# Results for crystals that contain aluminium: density of states near the Fermi level, mean nearest-neighbour distance and bulk modulus

The following table covers 7 crystals that contain aluminium. It shows their calculated density of states near the Fermi level, mean nearest-neighbour distance and bulk modulus, obtained with rev-vdW-DF2 in VASP. One column needs no calculation at all. The mean atomic mass comes straight from the chemical formula.

```
crystal,DOS within 0.2 eV of the Fermi level (states/eV per atom),mean nearest-neighbour distance (Å),mean atomic mass (u),bulk modulus (GPa)
NaAlSi (P4/nmm),0.15,2.7464,26.0,43
MgAlSi (P4/nmm),0.35,2.6401,26.5,61
AlP (P-6m2),0.15,2.3011,29.0,51
AlNi (CsCl type),0.41,2.4918,42.8,164
AlCo (CsCl type),0.42,2.4557,43.0,186
AlPt (CsCl type),0.33,2.6658,111.0,192
Ta3AlC (Pm-3m),1.36,2.3142,116.4,213
```

Most crystals with a higher bulk modulus also have a higher density of states near the Fermi level. This is a tendency, not a strict rule. AlPt and AlNi go against this tendency. AlPt has the higher bulk modulus of the two (192 GPa and 164 GPa), but its density of states near the Fermi level of 0.33 states/eV per atom is lower than that of AlNi, which is 0.41 states/eV per atom.